For 6 crystals of three elements the table gives band gap and effective hole mass. The numbers were calculated with PBEsol, run in CP2K. The crystal structures were relaxed beforehand with r2SCAN, a different method from the one used here. The mean atomic mass column comes from the formula alone, not from the calculations.

\begin{tabular}{lrrr}
\hline
crystal & band gap (eV) & hole mass (mₑ) & mean atomic mass (u) \\
\hline
Na2TaO3 (C2/m) & 0.669 & 1.55 & 45.8 \\
SrAg2O2 (I4\_1/amd) & 1.320 & 0.49 & 67.1 \\
Sc4InN5 (R-3m) & 0.403 & 0.38 & 36.5 \\
AlGa5P6 (C222) & 1.482 & 0.22 & 46.8 \\
ZrIn2F6 (C2/m) & 2.768 & 0.92 & 48.3 \\
AlBAs2 (I2\_12\_12\_1) & 0.820 & 0.28 & 46.9 \\
\hline
\end{tabular}

As the mean atomic mass goes up, the band gap mostly goes up with it. The trend fails for SrAg2O2 and AlGa5P6. SrAg2O2 leads in mean atomic mass, 67.1 u to 46.8 u, and yet its band gap of 1.320 eV is smaller than the 1.482 eV of AlGa5P6.